### Table of calculated density and mean nearest-neighbour distance for crystals of three elements

Calculations with PET-MAD-S 1.6 in UPET 0.3.1 were carried out for 13 crystals of three elements. The table gives the resulting density and mean nearest-neighbour distance. Mean atomic masses are included for reference. They follow from the formula and are not outputs of the calculations.

\begin{tabular}{lrrrr}
\hline
crystal & structure & mean atomic mass (u) & density (g/cm³) & mean nearest-neighbour distance (Å) \\
\hline
TaVN & P4/nmm & 81.97 & 11.789 & 2.1248 \\
MgSnO2 & P4/nmm & 43.75 & 4.879 & 2.0489 \\
CsGeBr3 & cubic perovskite & 89.05 & 4.345 & 3.0002 \\
Zr3Ti5Si8 & Pm & 46.11 & 4.804 & 2.5155 \\
YTlBr4 & Cmmm & 102.15 & 4.264 & 2.8673 \\
Pb4Te3S & Pm-3m & 155.46 & 7.774 & 3.2142 \\
LiScSn & half-Heusler & 56.87 & 4.511 & 2.7322 \\
In2BiSb & R3m & 140.09 & 6.358 & 2.8570 \\
Na3Ag2Cl5 & R-3m & 46.20 & 3.504 & 2.7937 \\
NaBF4 & Cmcm & 18.30 & 2.627 & 1.5487 \\
AlGaRh2 & R-3m & 75.63 & 9.414 & 2.5724 \\
ZnSn2H6 & I4/mmm & 34.32 & 5.221 & 2.0299 \\
HgCdTe2 & P1 & 142.05 & 7.440 & 2.7595 \\
\hline
\end{tabular}

No crystal in the table exceeds the mean nearest-neighbour distance of Pb4Te3S, which is 3.2142 Å, and none falls below that of NaBF4, which is 1.5487 Å. A larger mean nearest-neighbour distance mostly goes together with a higher mean atomic mass in this table. Not every pair follows the trend, however. CsGeBr3 has a larger mean nearest-neighbour distance than HgCdTe2, with 3.0002 Å compared with 2.7595 Å, but its mean atomic mass of 89.05 u is lower than the 142.05 u of HgCdTe2. For LiScSn and HgCdTe2, the mean nearest-neighbour distance values of 2.7322 Å and 2.7595 Å are nearly equal, whereas the mean atomic mass values of 56.87 u and 142.05 u are not.